### Crystals of space group Pm-3m: mean nearest-neighbour distance, bulk modulus and density

Each row is one of 15 crystals of space group Pm-3m. The columns give the mean nearest-neighbour distance, bulk modulus and density. These are calculated values (vdW-DF-cx, SIESTA 5.4.2).

| crystal | mean nearest-neighbour distance (Å) | bulk modulus (GPa) | density (g/cm³) |
|---|---|---|---|
| Bi | 3.24 | 52.08 | 10.243 |
| Sn | 3.07 | 54.44 | 6.823 |
| Ba3PbO | 2.95 | 41.11 | 6.553 |
| Li4HI3 | 2.91 | 22.44 | 3.465 |
| Na4Br3F | 2.90 | 23.37 | 2.971 |
| Se | 2.84 | 73.60 | 5.735 |
| Sr3PbO | 2.78 | 47.33 | 5.980 |
| Na4BrF3 | 2.61 | 29.26 | 2.673 |
| Ca3PbO | 2.61 | 57.83 | 5.107 |
| S | 2.57 | 92.86 | 3.120 |
| Li4H3I | 2.54 | 22.84 | 1.987 |
| Si | 2.54 | 96.12 | 2.842 |
| MgSc3C | 2.48 | 87.11 | 2.952 |
| Sc3CdC | 2.45 | 99.69 | 4.670 |
| Na3LiH4 | 2.36 | 22.96 | 1.262 |

- Na3LiH4 has the smallest mean nearest-neighbour distance of all entries. Bi has the largest mean nearest-neighbour distance.
- Crystals with a higher density tend to have a larger mean nearest-neighbour distance as well.
- The trend is not strict. For Sc3CdC the density is 4.670 g/cm³, for Na4BrF3 it is 2.673 g/cm³. So Sc3CdC has the higher density. But the mean nearest-neighbour distance of Sc3CdC (2.45 Å) is smaller than that of Na4BrF3 (2.61 Å).
- Ca3PbO and Na4Br3F are also an exception. Ca3PbO has the higher density (5.107 g/cm³ against 2.971 g/cm³). But its mean nearest-neighbour distance is smaller: 2.61 Å against 2.90 Å.
- Down one group, with all else fixed: Ca3PbO 2.61 Å, Sr3PbO 2.78 Å, Ba3PbO 2.95 Å. The mean nearest-neighbour distance increases at each step.